# Computed substitution energy and change in volume per atom of chlorine-doped crystals

The following values are calculated, not measured: substitution energy and change in volume per atom for 19 chlorine-doped crystals, obtained with PBE in VASP.

```
crystal      crystal structure                                                                  defect  substitution energy (eV)  change in volume (%)
Ca3PbF8                  Pm-3m                                              Cl-doped, cell of 24 atoms                     3.158                  5.70
MgZnO2                   P-6m2                                              Cl-doped, cell of 32 atoms                     4.156                  5.65
Be3CuO4                   Amm2                                              Cl-doped, cell of 32 atoms                     1.845                  5.19
WB2                   P6_3/mmc                                              Cl-doped, cell of 48 atoms                     8.688                  4.44
TiTaC2                    R-3m                                              Cl-doped, cell of 28 atoms                     2.049                  3.80
Ti4C3N                    R-3m                                              Cl-doped, cell of 32 atoms                     3.329                  3.78
Ta4C3                      R3m                                              Cl-doped, cell of 28 atoms                     4.425                  3.10
TaNb2CN2                  P3m1                                              Cl-doped, cell of 24 atoms                     1.160                  2.95
In2PTe                    R-3m                                              Cl-doped, cell of 28 atoms                    −1.176                  2.64
Sn2SeS3                   R-3m                                              Cl-doped, cell of 24 atoms                    −0.583                  0.98
Pd3PtTe4Se4               P3m1                                              Cl-doped, cell of 36 atoms                    −0.146                  0.72
PdS2                      Pa-3                                              Cl-doped, cell of 24 atoms                     0.482                  0.63
ZnTe               zinc blende                                              Cl-doped, cell of 32 atoms                     0.606                  0.57
ZrSiS                   P4/nmm                                              Cl-doped, cell of 24 atoms                     0.855                  0.51
Mg2SnPb3S6                P3m1                                              Cl-doped, cell of 36 atoms                    −0.257                  0.49
ZnGeSeC                    R3m                                              Cl-doped, cell of 28 atoms                    −0.320                  0.48
CdTe               zinc blende                                              Cl-doped, cell of 32 atoms                     0.232                  0.32
Hf2S                      Cmcm  Cl-doped, −0.75% biaxial strain in the (11-20) plane, cell of 24 atoms                     1.819                 −0.14
Cs2SnI4Br2              I4/mmm                                              Cl-doped, cell of 36 atoms                    −0.257                 −0.35
```

On the whole, the substitution energy follows the change in volume per atom: where the change in volume per atom is larger, the substitution energy is usually higher too. An exception is Cl-doped In2PTe: its change in volume per atom (2.64 %) is larger than that of Cl-doped Hf2S (−0.14 %), yet its substitution energy (−1.176 eV) is lower than that of Cl-doped Hf2S (1.819 eV). Of the crystals listed, Cl-doped WB2 has the highest substitution energy, at 8.688 eV, while Cl-doped In2PTe has the lowest, at −1.176 eV. The defects are neutral, and their energies refer to atoms exchanged with the pure elements.